**Computed layer spacing, interlayer binding energy and mean nearest-neighbour distance for sheets that contain bismuth**

For 8 sheets that contain bismuth, we calculated the layer spacing, interlayer binding energy and mean nearest-neighbour distance with PBE+D3(BJ), using GPAW 26.7.0. The results are collected in the table below.

| crystal | form | layer spacing (Å) | binding energy of the two layers (J/m²) | mean nearest-neighbour distance (Å) |
|---|---|---|---|---|
| BiAsTeSe2 | turned 180°, Te over Bi | 9.668 | 0.4148 | 2.83 |
| ScBiTeSe2 | turned 180°, Te over Bi | 9.815 | 0.3921 | 2.83 |
| MnBi2Te4 | parallel, Te over Bi | 13.807 | 0.3910 | 2.96 |
| Bi2Te2Se | parallel, Te over Bi | 10.277 | 0.3735 | 3.05 |
| Bi2Te3 | parallel, Te over Bi | 10.513 | 0.3734 | 3.09 |
| InBiPBr | turned 180°, Bi over Br | 8.685 | 0.2971 | 2.83 |
| BiSbSe3 | turned 180°, Se over Se | 10.496 | 0.2197 | 2.86 |
| Bi2Se3 | turned 180°, Se over Se | 10.577 | 0.2154 | 2.90 |

The layer spacing and the mean nearest-neighbour distance largely go together in this set: a larger layer spacing usually comes with a larger mean nearest-neighbour distance. MnBi2Te4 and Bi2Te3 run against this pattern. MnBi2Te4 has the larger layer spacing (13.807 Å vs. 10.513 Å), and still its mean nearest-neighbour distance, 2.96 Å, is smaller than the 3.09 Å found for Bi2Te3.